Crystals of three elements: Fermi velocity and maximum atomic spin moment

We calculated the Fermi velocity and maximum atomic spin moment of 9 crystals of three elements with PBEsol in PySCF, and the table summarizes the results. Unlike the other columns, the mean atomic mass follows from the chemical formula and needs no calculation.

```
crystal     structure  mean Fermi velocity (×10⁵ m/s)  max. spin moment of an atom (μB)  mean atomic mass (u)
EuSiSb2          P3m1                            3.68                             7.708                 105.9
EuGeSb2          P3m1                            3.38                             7.571                 117.0
EuSnSb2          P3m1                            1.95                             7.019                 128.5
EuGeN2           P3m1                            1.26                             6.849                  63.2
EuSnN2           P3m1                            1.27                             6.771                  74.7
MnCoSb   half-Heusler                            2.92                             3.676                  78.5
Fe2TeSe         P-6m2                            2.78                             1.979                  79.6
ZrCoSb   half-Heusler                            1.55                             0.437                  90.6
TiCoSb   half-Heusler                            1.32                             0.153                  76.2
```

The Fermi velocity ranges from 1.26 ×10⁵ m/s for EuGeN2 to 3.68 ×10⁵ m/s for EuSiSb2. The Fermi velocity and the mean atomic mass tend to go together in this table: a higher Fermi velocity usually comes with a higher mean atomic mass. The trend does not hold for EuSiSb2 and EuSnSb2. The Fermi velocity is 3.68 ×10⁵ m/s for EuSiSb2 and 1.95 ×10⁵ m/s for EuSnSb2, while the mean atomic mass is 105.9 u and 128.5 u respectively, so the mean atomic mass of EuSiSb2 is lower. The same kind of deviation appears when MnCoSb is compared with ZrCoSb. The Fermi velocity is higher for MnCoSb than for ZrCoSb, at 2.92 ×10⁵ m/s and 1.55 ×10⁵ m/s respectively, whereas the mean atomic mass is lower for MnCoSb than for ZrCoSb, at 78.5 u against 90.6 u. Down the group, the Fermi velocity falls steadily: EuSiSb2 3.68 ×10⁵ m/s, EuGeSb2 3.38 ×10⁵ m/s, EuSnSb2 1.95 ×10⁵ m/s.